The 10 crystals that contain tellurium in the table were treated with revPBE+D3(BJ) in VASP 6.6.1, and their band gaps are given as calculated. The crystal structures had been relaxed beforehand with PBE+D3(BJ). The column of mean atomic mass is fixed by the composition and does not depend on the calculations.

| crystal | mean atomic mass (u) | band gap (eV) |
|---|---|---|
| Cu2TeSe (Pmm2) | 83.4 | 0.000 |
| Ga2TeSe (R3m) | 86.5 | 0.344 |
| Ga2TeSe (P3m1) | 86.5 | 0.223 |
| Ga3Te2Se (C2/m) | 90.6 | 0.835 |
| Ga3TlGe4Te4 (Cm) | 101.2 | 0.000 |
| GaIn3Te4 (P3m1) | 115.6 | 0.205 |
| BiSb3Te3Se3 (Pm) | 119.4 | 0.226 |
| CdSbTe3 (C2/m) | 123.4 | 0.000 |
| CdTe5 (Pmna) | 125.1 | 0.000 |
| Bi2TeSeS (R3m) | 131.3 | 0.228 |

Although the band gap is almost equal for the two crystals (0.223 eV for Ga2TeSe (P3m1), 0.226 eV for BiSb3Te3Se3), they differ clearly in mean atomic mass (86.5 u against 119.4 u). Ranked by band gap, the crystals show no orderly sequence in mean atomic mass. A mean band gap of 0.309 eV is found for the 6 crystals that contain selenium, compared with 0.051 eV for all others.

Measured band gaps are usually larger than those obtained with revPBE+D3(BJ).